Crystals that contain chromium and their formation energy, density of states near the Fermi level, mean nearest-neighbour distance and density

We use VASP with r2SCAN to calculate the formation energy, density of states near the Fermi level, mean nearest-neighbour distance and density of 9 crystals that contain chromium. The table shows the results.

| crystal | formation energy (eV/atom) | DOS within 0.2 eV of the Fermi level (states/eV per atom) | mean nearest-neighbour distance (Å) | density (g/cm³) |
|---|---|---|---|---|
| TiCr3N4 (Pm-3m) | −1.09 | 0.186 | 2.10 | 5.9 |
| TaCr2CN2 (P3m1) | −0.43 | 0.353 | 2.07 | 9.8 |
| TaCr2WP4 (Amm2) | −0.49 | 0.384 | 2.38 | 9.0 |
| Nb2CrCN2 (Imm2) | −0.85 | 0.423 | 2.15 | 7.4 |
| Cr3NiBi4 (P-3m1) | 0.10 | 0.434 | 2.81 | 9.6 |
| Cr5Mo3 (P4/mmm) | 0.25 | 0.618 | 2.55 | 8.7 |
| TiCrSiC (R3m) | −0.33 | 0.918 | 2.15 | 4.9 |
| Cr3Re7 (P3m1) | 0.27 | 1.042 | 2.60 | 17.4 |
| Cr3Pt (Pm-3n) | 0.22 | 1.456 | 2.38 | 11.7 |

Crystals with a higher formation energy tend to have a higher density of states near the Fermi level as well. Compared with Nb2CrCN2, TaCr2CN2 goes against the trend. It has a higher formation energy, −0.43 eV/atom instead of −0.85 eV/atom, and still its density of states near the Fermi level of 0.353 states/eV per atom is lower than the 0.423 states/eV per atom of Nb2CrCN2.